# Mean nearest-neighbour distance and effective hole mass of crystals of space group Imm2

The following table collects calculated mean nearest-neighbour distance and effective hole mass for 11 crystals of space group Imm2. We obtain them with PBEsol in VASP.

| crystal | mean nearest-neighbour distance (Å) | hole mass (mₑ) |
|---|---|---|
| ZrAl2PbO6 | 1.97 | 1.2 |
| SrSc2TiO6 | 1.97 | 1.6 |
| BaZrAl2O6 | 1.99 | 1.3 |
| ZrTiSnPbO6 | 2.03 | 0.5 |
| ScAlInN3 | 2.12 | 0.5 |
| Be4PbSe4S | 2.27 | 0.4 |
| BaSrCdO3 | 2.30 | 1.3 |
| Zn4CdSe4S | 2.41 | 0.3 |
| Cd5SeS4 | 2.53 | 0.3 |
| Al3Ga2Sb4As | 2.61 | 0.1 |
| Al3Ga2Sb5 | 2.66 | 0.1 |

In most cases, a crystal with a larger mean nearest-neighbour distance shows a smaller effective hole mass. The tendency does not hold for BaSrCdO3 and ZrTiSnPbO6. Although BaSrCdO3 has a larger mean nearest-neighbour distance (2.30 Å against 2.03 Å), its effective hole mass is larger than that of ZrTiSnPbO6 (1.3 mₑ against 0.5 mₑ).